## Computed change in volume per atom and substitution energy for point defects in crystals that contain arsenic

For 15 point defects in crystals that contain arsenic, I calculated the change in volume per atom and substitution energy with PBEsol as implemented in the unnamed plane-wave code. The results are collected in the following table.

| crystal | crystal structure | defect | change in volume (%) | substitution energy (eV) |
|---|---|---|---|---|
| ZnSnAs2 | I-42d | Se-doped, cell of 32 atoms | 1.01 | -0.03 |
| Ga2CuAsSe2 | I-4m2 | Cl-doped, cell of 30 atoms | 1.10 | 0.75 |
| AlGaIn2As2P2 | Fmm2 | Fe-doped, cell of 32 atoms | -0.79 | 2.13 |
| AlGa2In2As5 | R3m | Zn-doped, cell of 30 atoms | -2.06 | 0.30 |
| CdGeAs2 | I-42d | Zn-doped, cell of 40 atoms | -1.01 | -0.19 |
| Th4AsP3 | Im-3m | Sn-doped, cell of 32 atoms | 1.44 | 2.31 |
| Ga2InSb2As | P3m1 | Te-doped, cell of 24 atoms | 1.12 | -0.19 |
| CuAsS | Pnma | Mn-doped, cell of 24 atoms | 0.77 | 0.58 |
| ZnGeAs2 | I-42d | B-doped, cell of 32 atoms | -3.37 | 0.99 |
| CdAs2 | I4_122 | Cl-doped, cell of 24 atoms | -1.77 | 0.41 |
| HfMoAs2 | Imm2 | Se-doped, cell of 36 atoms | 0.06 | 0.05 |
| Ga5SbAs4 | Cm | P-doped, cell of 30 atoms | -0.82 | -0.12 |
| ZrPdAs | P-62m | Hf-doped, cell of 27 atoms | -0.15 | 0.39 |
| TiAs | NiAs type | Co-doped, −0.8% biaxial strain in the (0001) plane, cell of 36 atoms | -0.90 | 2.06 |
| GaAl3As4 | P-3m1 | Cd-doped, cell of 32 atoms | 1.34 | 1.07 |

In this set, the change in volume per atom is largest for Sn-doped Th4AsP3 and smallest for B-doped ZnGeAs2. The substitution energy and the change in volume per atom do not appear to be related in any clear way here.

Each defect is neutral. Atoms added or removed are exchanged with the pure elements, and the energies are given on that basis.